All values in this table were calculated with r2SCAN+rVV10, using VASP. It covers the lattice parameter a, band gap and density of 8 crystals with the rock-salt structure that contain oxygen.

| crystal | a (Å) | band gap (eV) | density (g/cm³) |
|---|---|---|---|
| FeO | 4.2546 | 0.00 | 6.196 |
| VO | 4.1643 | 0.00 | 6.157 |
| ZnO | 4.2649 | 1.52 | 6.968 |
| GeO | 4.7130 | 0.00 | 5.623 |
| MgO | 4.1867 | 5.75 | 3.648 |
| CoO | 4.1975 | 0.00 | 6.730 |
| CaO | 4.7947 | 4.15 | 3.379 |
| SrO | 5.1522 | 3.70 | 5.032 |

In most cases, the crystals with the larger band gap showed the lower density. ZnO and VO went against this trend. ZnO had the larger band gap of the two (1.52 eV against 0.00 eV), yet its density was higher: 6.968 g/cm³ against 6.157 g/cm³. For MgO 5.75 eV, CaO 4.15 eV, SrO 3.70 eV, with one element moving down its group, each step gave a lower band gap.